The table below gives the volume per atom, effective electron mass, effective hole mass and minimum direct gap of 11 crystals of four elements, calculated with PBE+D3 in SIESTA.

```
crystal      structure  volume per atom (Å³)  electron mass (mₑ)  hole mass (mₑ)  minimum direct gap (eV)
K2SnPbBr6       P4/mmm                40.079                 0.2             0.1                    0.876
BaCaBr2F2          R3m                25.579                 0.5             1.8                    5.011
BiSb3Te2Se4         Pm                30.097                 0.1             0.1                    0.316
Ga7InSe4S4          Cm                24.459                 0.1             0.3                    0.936
Zn2GaAgO4         P2/m                11.457                 0.3             0.7                    0.763
Ga2In2Se3S          Cm                27.257                 0.1             0.2                    0.435
Cd3HgSeS3           Pm                26.274                 0.1             0.2                    0.582
Mg2SiGeN4           Pc                11.478                 0.3             1.7                    3.515
Cd6TeSeS4           R3                27.319                 0.1             0.3                    0.886
Mg2CdHg2S5       I-4m2                24.568                 0.1             0.4                    1.117
CsLiZnF4        P4/mmm                16.423                 0.5             1.6                    5.040
```

As a rule, though not without exceptions, the crystals with a larger volume per atom are those with a smaller effective hole mass. An exception is BaCaBr2F2 compared with Zn2GaAgO4: although the volume per atom of BaCaBr2F2 is larger (25.579 Å³ against 11.457 Å³), its effective hole mass is larger (1.8 mₑ against 0.7 mₑ). The volume per atom ranges from 11.457 Å³ for Zn2GaAgO4 up to 40.079 Å³ for K2SnPbBr6.